**Crystals of space group P6_3/mmc, maximum zone-centre phonon frequency without LO shift, elastic constant C44 and elastic constant C12**

This table holds calculated maximum zone-centre phonon frequency without LO shift, elastic constant C44 and elastic constant C12 for 14 crystals of space group P6_3/mmc. The method was PET-OMAD-S, and the program was UPET 0.3.1.

| crystal | max. phonon at Γ, no LO shift (cm⁻¹) | C44 (GPa) | C12 (GPa) |
|---|---|---|---|
| Pb2Bi | 77.3 | 1 | 54.41 |
| BaAgSb | 147.5 | 24 | 29.93 |
| Sc2Ge | 259.3 | 52 | 78.31 |
| MgGa2P2 | 306.7 | 33 | 42.15 |
| AlInSe3 | 360.9 | 34 | 71.42 |
| LiNbS2 | 399.7 | 47 | 61.21 |
| Li2CuAs | 421.3 | 24 | 46.75 |
| Hf4AlC3 | 627.0 | 115 | 91.08 |
| CoAgO2 | 647.1 | 28 | 105.85 |
| InGeB | 691.8 | 3 | 82.67 |
| InCuO2 | 705.7 | 12 | 80.13 |
| GaCuO2 | 745.2 | 24 | 87.87 |
| InSiB | 783.4 | 2 | 111.98 |
| AlCuO2 | 824.6 | 33 | 80.44 |

Broadly, maximum zone-centre phonon frequency without LO shift rises with elastic constant C12. Sc2Ge and Li2CuAs go against this tendency. The elastic constant C12 of Sc2Ge is 78.31 GPa and that of Li2CuAs is 46.75 GPa, but the maximum zone-centre phonon frequency without LO shift of Sc2Ge, 259.3 cm⁻¹, is lower than that of Li2CuAs, 421.3 cm⁻¹.